Computed density of states near the Fermi level and mean nearest-neighbour distance for a set of crystals of space group R-3m

For 9 crystals of space group R-3m, the density of states near the Fermi level and mean nearest-neighbour distance were calculated with MS2. The program used was VASP 6.6.1. The table below shows the results.

```
crystal   DOS within 0.2 eV of the Fermi level (states/eV per atom)  mean nearest-neighbour distance (Å)
PdPt                                                           1.67                               2.7460
AgRu                                                           1.27                               2.7076
AlRu                                                           0.65                               2.5660
Tl4As3                                                         0.52                               2.8684
Ta2Nb3N5                                                       0.43                               2.1848
Ti5C2N3                                                        0.31                               2.1265
Ca2N                                                           0.30                               2.4364
CuBiH4                                                         0.25                               1.8484
Zr2CN                                                          0.24                               2.3152
```

- Of all crystals in the table, PdPt has the highest density of states near the Fermi level and Zr2CN the lowest.
- As a rule of thumb for this table, the larger the mean nearest-neighbour distance, the higher the density of states near the Fermi level. Not every pair of crystals follows it.
- Compare Tl4As3 and AgRu. Tl4As3 has the larger mean nearest-neighbour distance, 2.8684 Å against 2.7076 Å. Its density of states near the Fermi level, however, is lower: 0.52 states/eV per atom against 1.27 states/eV per atom.
- The 4 crystals that contain nitrogen have a mean density of states near the Fermi level of 0.32 states/eV per atom. The mean for the other crystals is 0.87 states/eV per atom.